# Computed maximum shift of a host atom and defect formation energy of oxygen vacancies

The maximum shift of a host atom and defect formation energy in the following table were computed in MACE 0.3.16 with MACE-MPA-0, for 14 oxygen vacancies.

```
crystal    crystal structure                                                                                      defect  max. shift of a host atom (Å)  defect formation energy (eV)
MgZn5O6                 P3m1                                                   O vacancy (site 1 of 6), cell of 35 atoms                          0.306                         4.224
AlGa2InO6                 Cm                                   O vacancy (next to 1 Al, 2 Ga and 1 In), cell of 29 atoms                          0.495                         4.154
CaSO4                   Cmcm                                                   O vacancy (site 1 of 2), cell of 47 atoms                          0.191                         3.084
AlInCu2O4               R-3m                                                  O vacancy (next to 1 Cu), cell of 31 atoms                          0.351                         4.343
ZnAl4CdO8                 Cm                                                   O vacancy (site 2 of 8), cell of 27 atoms                          0.511                         5.551
MgTiO3                  C2/m                                                   O vacancy (3-fold site), cell of 29 atoms                          0.387                         5.367
In2O3                   R-3c                                                                 O vacancy, cell of 29 atoms                          0.230                         4.167
Mg4SnPbO8              F-43m                                         O vacancy (next to 3 Mg and 1 Pb), cell of 27 atoms                          0.240                         2.162
MgZnO2                   R3m                                         O vacancy (next to 1 Mg and 3 Zn), cell of 27 atoms                          0.291                         4.802
ZnSiO3                   R32                                                   O vacancy (4-fold site), cell of 39 atoms                          0.721                         4.573
SnSiO4                  Cmmm  O vacancy (next to 1 Si and 2 Sn), +1% biaxial strain in the (001) plane, cell of 23 atoms                          0.209                         4.377
Zn2CdO3               P6_3mc                                         O vacancy (next to 1 Cd and 3 Zn), cell of 35 atoms                          0.534                         3.804
Ba3Zr2O7              I4/mmm                                                   O vacancy (site 3 of 3), cell of 23 atoms                          0.114                         6.019
Si3GeO8                 C2/m                                                   O vacancy (site 1 of 3), cell of 35 atoms                          0.204                         5.790
```

- The O vacancy in ZnSiO3 has the largest maximum shift of a host atom in the table, 0.721 Å, and the O vacancy in Ba3Zr2O7 the smallest, 0.114 Å.
- I don't see a clear connection between the defect formation energy and the maximum shift of a host atom in these results.
- If you separate the 5 crystals that contain zinc from the others, the mean maximum shift of a host atom comes to 0.473 Å for them and 0.269 Å for the rest.
- With defect formation energies of 4.154 eV and 4.167 eV, the O vacancy in AlGa2InO6 and the O vacancy in In2O3 hardly differ in this respect. In maximum shift of a host atom, though, they are clearly apart: 0.495 Å for the O vacancy in AlGa2InO6 and 0.230 Å for the O vacancy in In2O3.

The defect energies assume neutral defects, with atoms exchanged with the pure elements.